Lattice parameter a and density for a set of crystals of space group P4_2/ncm

This section reports lattice parameter a and density of 6 crystals of space group P4_2/ncm, computed with MACE-MPA-0+D3(BJ) in MACE. Mean atomic masses in the table are derived from the formulae, not from the calculations.

```
crystal  mean atomic mass (u)  a (Å)  density (g/cm³)
AuCl                    116.2   4.35             7.55
KH2N                     13.8   4.90             1.78
AgH2N                    31.0   4.00             5.39
LiH2N                     5.7   3.64             1.29
AuI                     161.9   4.26             8.51
AuBr                    138.4   4.27             8.37
```

In these data the density is not a useful indicator of the lattice parameter a. Replacing one element by the next one down its group reduces the lattice parameter a at every step: AuCl 4.35 Å, AuBr 4.27 Å, AuI 4.26 Å.